**Table of Sommerfeld coefficient and maximum instantaneous d-shell moment for crystals that contain tellurium**

I calculated the Sommerfeld coefficient and maximum instantaneous d-shell moment of 13 crystals that contain tellurium with PBEsol+DMFT, using w2dynamics 1.1.5 on the bands of Quantum ESPRESSO 7.5, and collect the results in the table below. For the geometries, I used structures relaxed beforehand with a different method, r2SCAN+D3(BJ). The DMFT results are for the paramagnetic state at 600 K.

| crystal | Sommerfeld coefficient γ (mJ/(K²·mol of atoms)) | max. instantaneous moment of a d shell (μB) |
|---|---|---|
| NbTe2 (Pa-3) | 11.043 | 2.10 |
| VTe2 (P6_3/mmc) | 7.025 | 2.01 |
| Hf2NbTe6 (P-31m) | 1.801 | 1.79 |
| NbPt2Te3Se3 (P3m1) | 1.791 | 1.79 |
| HfNb2Te6 (P-31m) | 1.716 | 1.78 |
| Ti4Te5S3 (Cm) | 0.965 | 1.55 |
| TiPtTe4 (P2/m) | 1.793 | 1.55 |
| TiTe2 (CdI2 type) | 1.264 | 1.55 |
| ZrTiTe4 (P2/m) | 0.890 | 1.54 |
| Hf3TiTe8 (R-3m) | 0.752 | 1.53 |
| TiTe2 (P6_3/mmc) | 0.835 | 1.52 |
| PdTeSe (P3m1) | 1.046 | 0.87 |
| PdTe2 (CdI2 type) | 1.183 | 0.81 |

I observe a general tendency for the maximum instantaneous d-shell moment to be larger in crystals whose Sommerfeld coefficient is larger, with some exceptions. I find a departure from this tendency in PdTe2 and ZrTiTe4. The Sommerfeld coefficient is 1.183 mJ/(K²·mol of atoms) for PdTe2 and 0.890 mJ/(K²·mol of atoms) for ZrTiTe4, so it is larger for PdTe2, yet the maximum instantaneous d-shell moment of PdTe2, 0.81 μB, is smaller than the 1.54 μB of ZrTiTe4. The 4 crystals that contain niobium have a mean maximum instantaneous d-shell moment of 1.86 μB, compared with 1.44 μB for the remaining ones. I find the largest maximum instantaneous d-shell moment for NbTe2 (2.10 μB) and the smallest maximum instantaneous d-shell moment for PdTe2 (0.81 μB).